## Crystals that contain strontium: maximum atomic spin moment, density of states near the Fermi level and degree of spin polarisation near the Fermi level

This table holds maximum atomic spin moment, density of states near the Fermi level and degree of spin polarisation near the Fermi level of 8 crystals that contain strontium. None of it is measured. I calculated everything with SCAN in VASP. The structures were relaxed beforehand with PBEsol. The mean atomic mass column comes straight from the formula.

```
crystal             max. spin moment of an atom (μB)  DOS within 0.2 eV of the Fermi level (states/eV per atom)  mean atomic mass (u)  degree of spin polarisation (%)
SrCaNbFeO6 (F-43m)                             0.904                                                      0.386                    37                              100
Sr2CdOsO6 (Fm-3m)                              1.400                                                      0.387                    57                              100
SrCaRu2O6 (I-42m)                              1.397                                                      0.261                    43                              100
Sr2TaRuO6 (P4/mmm)                             0.819                                                      0.182                    55                               84
Sr2VSbO6 (P4/mmm)                              1.594                                                      0.234                    44                               82
SrMnPbBi (I4/mmm)                              4.097                                                      0.683                   140                               30
SrHfFe4Ge4 (C2/m)                              2.431                                                      0.539                    78                               22
SrCoAsO2 (P4/mmm)                              1.895                                                      0.610                    51                               16
```

SrMnPbBi has the highest density of states near the Fermi level in the table, 0.683 states/eV per atom. Sr2TaRuO6 has the lowest, 0.182 states/eV per atom. Where the maximum atomic spin moment is larger, the density of states near the Fermi level is mostly higher as well. Sr2VSbO6 and SrCaNbFeO6 go against this. Sr2VSbO6 has the larger maximum atomic spin moment (1.594 μB against 0.904 μB), yet its density of states near the Fermi level is lower: 0.234 states/eV per atom against 0.386 states/eV per atom.